Crystals of space group I-4: mean nearest-neighbour distance, refractive index and band gap

The table lists the mean nearest-neighbour distance, refractive index and band gap of 7 crystals of space group I-4, calculated with PBEsol in the unnamed plane-wave code. The mean atomic mass in the table is not a result of the calculations. It follows directly from the chemical formula.

```
crystal    mean nearest-neighbour distance (Å)  long-wavelength refractive index  mean atomic mass (u)  band gap (eV)
Na2BeSnS4                                 2.31                               2.2                    38           2.29
GeSnS4                                    2.26                               2.5                    53           1.97
Zr5HfN8                                   2.05                               2.7                    53           1.44
ZrHf2TiO8                                 1.97                               2.4                    52           3.45
HfGe5N8                                   1.86                               2.5                    47           1.44
YV2AlO8                                   1.80                               2.4                    29           2.09
LiSiBO4                                   1.57                               1.7                    16           6.48
```

Crystals with a higher refractive index tend to have a smaller band gap. A departure from this pattern appears for ZrHf2TiO8 and Na2BeSnS4. The refractive index is higher for ZrHf2TiO8 (2.4) than for Na2BeSnS4 (2.2), yet the band gap is larger for ZrHf2TiO8 (3.45 eV) than for Na2BeSnS4 (2.29 eV). PBEsol usually gives band gaps that are smaller than those measured.